Calculated band gap, volume per atom and density for a set of crystals of space group Cmc2_1

Listed below are 10 crystals of space group Cmc2_1 together with their band gap, volume per atom and density. These quantities were computed with r2SCAN+D3(BJ)-ATM, and the calculations were run in the unnamed plane-wave code.

| crystal | band gap (eV) | volume per atom (Å³) | density (g/cm³) |
|---|---|---|---|
| GaInO3 | 2.25 | 12.39 | 6.235 |
| GaInTe3 | 0.84 | 32.44 | 5.808 |
| BaZnF4 | 5.45 | 14.66 | 5.260 |
| NaGe2N3 | 3.15 | 12.09 | 4.814 |
| Sr2ZnAsP | 0.95 | 25.85 | 4.452 |
| GaInS3 | 2.29 | 22.42 | 4.159 |
| Al3As2P | 2.17 | 21.84 | 3.317 |
| HC2N3 | 4.96 | 5.73 | 3.238 |
| Al3AsP2 | 2.23 | 21.08 | 2.859 |
| K2S3 | 1.59 | 26.47 | 2.188 |

The highest density in the table belongs to GaInO3, with 6.235 g/cm³. The lowest density is that of K2S3, with 2.188 g/cm³. Within this table, the density and the volume per atom show no clear relation to each other. Density is obtained as the ratio of the mean atomic mass to the volume per atom. When these are expressed in u and Å³ respectively, the quotient multiplied by 1.6605 yields g/cm³. A comparison of averages gives a mean density of 5.401 g/cm³ for the 3 crystals that contain indium, against 3.733 g/cm³ for all other entries.